The table below lists the Young's modulus and band gap of 8 crystals of space group P4/nmm that contain oxygen, all calculated with r2SCAN in the unnamed plane-wave code.

```json
[
  {"crystal": "LaClO", "Young's modulus (GPa)": 96.41, "band gap (eV)": 4.566},
  {"crystal": "TaPO5", "Young's modulus (GPa)": 193.68, "band gap (eV)": 4.411},
  {"crystal": "KLaHfO4", "Young's modulus (GPa)": 116.32, "band gap (eV)": 3.860},
  {"crystal": "NbPO5", "Young's modulus (GPa)": 154.36, "band gap (eV)": 3.736},
  {"crystal": "BaSrHfSnO6", "Young's modulus (GPa)": 260.44, "band gap (eV)": 3.248},
  {"crystal": "BaSrHfTiO6", "Young's modulus (GPa)": 279.44, "band gap (eV)": 2.244},
  {"crystal": "WO3", "Young's modulus (GPa)": 244.76, "band gap (eV)": 0.936},
  {"crystal": "LaZnSbO", "Young's modulus (GPa)": 44.14, "band gap (eV)": 0.203}
]
```

We could not find any clear connection between the band gap and the Young's modulus in these crystals. If we separate out the 3 crystals that contain lanthanum, their mean Young's modulus is 85.62 GPa, against 226.54 GPa for the remainder of the table. Looking at the Young's modulus, the values span from 44.14 GPa for LaZnSbO to 279.44 GPa for BaSrHfTiO6.